Calculations with r2SCAN in VASP have now been completed for 8 crystals of space group R-3m, and the table presents the resulting mean nearest-neighbour distance and maximum atomic spin moment.

```
crystal     mean nearest-neighbour distance (Å)  max. spin moment of an atom (μB)
FePt                                       2.68                              3.14
NaCrS2                                     2.53                              3.07
Al2FeCo4Mo                                 2.46                              3.00
KCrO2                                      2.19                              2.91
NaCrO2                                     2.10                              2.90
LiCrO2                                     2.03                              2.87
Li3PdRu3O8                                 2.06                              0.90
Co3CuPd4O8                                 1.92                              0.81
```

Crystals with a larger maximum atomic spin moment tend to have a larger mean nearest-neighbour distance as well, although the relation is not strict. One departure from the trend concerns LiCrO2 and Li3PdRu3O8. With a maximum atomic spin moment of 2.87 μB, LiCrO2 lies above Li3PdRu3O8 at 0.90 μB, but its mean nearest-neighbour distance, 2.03 Å, is smaller than that of Li3PdRu3O8, 2.06 Å.